For this exercise, 13 point defects in crystals that contain cobalt were calculated with MACE-MPA-0 in MACE, and the table gives their distance to the site's neighbours and change in volume per atom.

```
crystal      crystal structure                      defect  mean distance to neighbours (Å)  change in volume (%)
Cd2Co3Cu3N2              P-4m2                    16.7% Mn                           1.9004                  0.41
CoCO3                     R-3c  Ni-doped, cell of 40 atoms                           2.1038                 -1.00
CoB                       Pnma                      25% Fe                           2.1143                 -0.14
MgCo2S4                 spinel   P-doped, cell of 28 atoms                           2.3108                  0.29
Co2NiSi6                 P-3m1                    12.5% Fe                           2.3295                  0.03
Co4Cu3                    P3m1                    16.7% Ni                           2.5125                 -0.55
Co5Ni4                  I4/mmm  Au-doped, cell of 27 atoms                           2.5727                  2.66
CoSb3                     Im-3                    12.5% Ni                           2.5774                  0.44
Co5Pd                    P-6m2                       5% Fe                           2.5837                  0.55
Al5Co2NiCu2               P4mm                      20% Si                           2.6355                 -1.34
V6CoIr                    Pm-3  Ni-doped, cell of 32 atoms                           2.6425                  0.24
Fe2CoNi                 P4/mmm                      25% Cu                           2.6551                  0.48
ZrCoP2                  P4/nmm                    12.5% Hf                           2.7792                 -0.27
```

If we sort the crystals by change in volume per atom, the distance to the site's neighbours goes up and down without a clear pattern.